Table of ionisation energy, band gap and electron affinity for films with (001) faces that contain oxygen

We calculate the ionisation energy, band gap and electron affinity of 8 films with (001) faces that contain oxygen with rSCAN in VASP, and the table below gives the results. Before these calculations, r2SCAN relaxes all crystal structures.

```
crystal       crystal structure    film  ionisation energy (eV)  band gap (eV)  electron affinity (eV)
SnO2(001)                  Pbcn  10.5 Å                    7.61            1.1                    6.52
GeO2(001)              P4_12_12  10.8 Å                    8.40            2.7                    5.68
Ag2CO3(001)              P2_1/m  14.8 Å                    6.55            1.1                    5.45
AgReO4(001)              I4_1/a  11.6 Å                    7.43            2.2                    5.22
BaWO4(001)               I4_1/a  12.5 Å                    7.28            5.0                    2.29
MgHf2O5(001)               Cmcm  15.5 Å                    5.71            4.2                    1.54
LiScO2(001)            P4_12_12   6.6 Å                    5.26            3.8                    1.44
MgO(001)              rock salt   6.3 Å                    5.53            4.1                    1.41
```

The electron affinity tends to fall as the band gap rises: where the band gap is larger, the electron affinity is mostly smaller. BaWO4(001) and LiScO2(001) go against this tendency. The band gap of BaWO4(001) is larger (5.0 eV against 3.8 eV), yet its electron affinity is larger (2.29 eV against 1.44 eV).